We calculated the volume per atom, transverse speed of sound and shear modulus for 10 crystals that contain copper with BEEF-vdW in VASP, and the results are listed below.

```
crystal	volume per atom (Å³)	transverse speed of sound (km/s)	shear modulus (GPa)
Al2CuAgTe4 (I-4)	30.377	1.927	18.67
TlCuS2 (P-4m2)	23.680	1.818	19.24
TiZnCu2Se2S2 (Fmm2)	21.348	2.094	19.71
InCuSeS (Pmm2)	24.151	2.087	21.66
InCuSeS (Pm)	24.142	2.095	21.84
AlCuTe2 (I-42d)	28.693	2.146	23.04
CuInS2 (P-4m2)	22.309	2.321	24.30
BaSrCu2S2F2 (P4mm)	18.732	2.326	27.22
Al4Cu2AsPSe4 (C222)	22.531	2.790	31.39
Ti3Cu (Pm-3n)	15.673	3.040	50.71
```

There is a tendency here: a higher shear modulus usually goes along with a higher transverse speed of sound. The trend is not followed by TlCuS2 and Al2CuAgTe4. The shear modulus of TlCuS2 is higher (19.24 GPa, against 18.67 GPa for Al2CuAgTe4), while the transverse speed of sound of TlCuS2, at 1.818 km/s, is lower than the 1.927 km/s of Al2CuAgTe4.